Point defects in crystals that contain tellurium and their calculated maximum gap near the Fermi level and distance to the site's neighbours

The table below lists the maximum gap near the Fermi level and distance to the site's neighbours of 8 point defects in crystals that contain tellurium, all calculated with PBEsol in GPAW.

\begin{tabular}{lrrrr}
\hline
crystal & crystal structure & defect & max. gap near the Fermi level (eV) & mean distance to neighbours (Å) \\
\hline
Al4Te2SeS & – & P-doped, sheet, cell of 32 atoms & 1.2 & 2.352 \\
CdTe & zinc blende & Si-doped, cell of 32 atoms & 0.5 & 2.532 \\
GaTe & – & 8.33\% Si, sheet & 0.9 & 2.567 \\
Zn2TeSe & P-4m2 & Ga-doped, cell of 32 atoms & 0.7 & 2.639 \\
AlCuTe2 & I-42d & Ga-doped, cell of 32 atoms & 0.9 & 2.644 \\
Ga2TeS2 & I4\_1md & Sn-doped, cell of 30 atoms & 0.7 & 2.678 \\
WTe2 & – & 8.33\% Ta, sheet & 1.2 & 2.751 \\
Sb4AsTe4Br & – & 25\% Mg, sheet & 0.7 & 2.989 \\
\hline
\end{tabular}

Knowing the distance to the site's neighbours of a crystal in this table tells us little about its maximum gap near the Fermi level. Of the crystals listed, Sb4AsTe4Br with 25% Mg has the largest distance to the site's neighbours, 2.989 Å, and P-doped Al4Te2SeS the smallest, 2.352 Å.